Results for crystals that contain scandium: band gaps

The band gaps of 15 crystals that contain scandium were obtained from G0W0@PBE calculations performed with VASP and are collected in the table. Prior to these calculations, the structures were relaxed with PBEsol. The column for the mean atomic mass is given by the formula and does not depend on the calculations.

| crystal | structure | mean atomic mass (u) | band gap (eV) |
|---|---|---|---|
| YSc2AlN4 | P2/m | 32.7 | 0.9 |
| Sc3InN4 | P4/mmm | 38.2 | 1.3 |
| Sc2AlN3 | Immm | 26.5 | 1.5 |
| Sc3InN4 | Cmmm | 38.2 | 1.7 |
| YScInN3 | Imm2 | 48.5 | 2.0 |
| Sc2CS | P3m1 | 33.5 | 2.1 |
| Li2ScRhO4 | P-3m1 | 28.2 | 2.2 |
| ScInN2 | P2/m | 46.9 | 2.5 |
| ScZr2AuO6 | Pmm2 | 52.0 | 2.7 |
| ScAlN2 | P-6m2 | 25.0 | 2.8 |
| Sc2GaN3 | P3m1 | 33.6 | 3.2 |
| ScTaO4 | P2_1 | 48.3 | 4.6 |
| YScAl2O6 | I-42m | 28.4 | 5.1 |
| Sc2O3 | P-3m1 | 27.6 | 5.4 |
| YScAl2O6 | R3 | 28.4 | 6.7 |

From the values obtained, no clear connection between the mean atomic mass and the band gap is found. For the 6 entries that contain oxygen, the band gap averages 4.5 eV. The remaining entries average 2.0 eV.